### Table of band gaps for crystals that contain lead

The table below lists the band gaps of 12 crystals that contain lead, calculated with PBEsol0 in VASP 6.6.1. Before these calculations, all structures had been relaxed with PBE. The mean atomic mass in the table is not a calculated result. It follows directly from the formula.

\begin{tabular}{lrrr}
\hline
crystal & structure & mean atomic mass (u) & band gap (eV) \\
\hline
Pb4SeS3 & I4/mmm & 125.49 & 1.5 \\
Pb4SeS3 & Pmmm & 125.49 & 1.5 \\
SnPb2TeS2 & I4mm & 120.80 & 1.9 \\
Sn2Pb4TeSeS4 & Amm2 & 116.75 & 1.9 \\
PbAs2S4 & Pnma & 69.33 & 2.0 \\
SnPbO3 & cubic perovskite & 74.78 & 3.3 \\
PbTiO3 & cubic perovskite & 60.61 & 3.4 \\
GeSnPb2Cl8 & P2/m & 74.11 & 4.1 \\
Li8GePbO8 & Amm2 & 25.74 & 4.1 \\
ZrTiPb2O6 & Pmm2 & 64.95 & 4.4 \\
SnPbCl4 & R-3m & 77.95 & 4.5 \\
SrZrTiPbO6 & Pm & 52.99 & 4.9 \\
\hline
\end{tabular}

For the 5 crystals that contain sulfur, the mean band gap is 1.8 eV, while the other crystals average 4.1 eV. The mean atomic mass mostly falls as the band gap rises. It does not hold for SnPbCl4 and PbTiO3. Here the crystal with the larger band gap, SnPbCl4 (4.5 eV against 3.4 eV), is also the one whose mean atomic mass is higher (77.95 u against 60.61 u).